# Calculated transverse speed of sound and minimum optical phonon frequency of crystals of space group C2/m

Each row is one of 7 crystals of space group C2/m. The columns give the transverse speed of sound and minimum optical phonon frequency. These were calculated in SevenNet 0.13.0 with SevenNet-l3i5.

| crystal | transverse speed of sound (km/s) | min. optical phonon at Γ (cm⁻¹) |
|---|---|---|
| Li2AlGaO4 | 4.32 | 210.90 |
| AlInO3 | 3.45 | 76.71 |
| ZrHf2NbO8 | 3.22 | 67.14 |
| Al4CdSnO8 | 3.39 | −192.66 |
| Ca2HfTeO6 | 3.32 | −201.50 |
| Ca2ZrTeO6 | 3.61 | −233.91 |
| Ca2TiTeO6 | 3.70 | −331.03 |

The transverse speed of sound is highest for Li2AlGaO4 (4.32 km/s) and lowest for ZrHf2NbO8 (3.22 km/s). There is no clear link between the transverse speed of sound and the minimum optical phonon frequency here. In the table, a negative phonon frequency stands for an imaginary frequency. An imaginary frequency means that the structure is not stable in this form. Some of these crystals exist only on paper. Calculations of this kind do not show which ones can be made.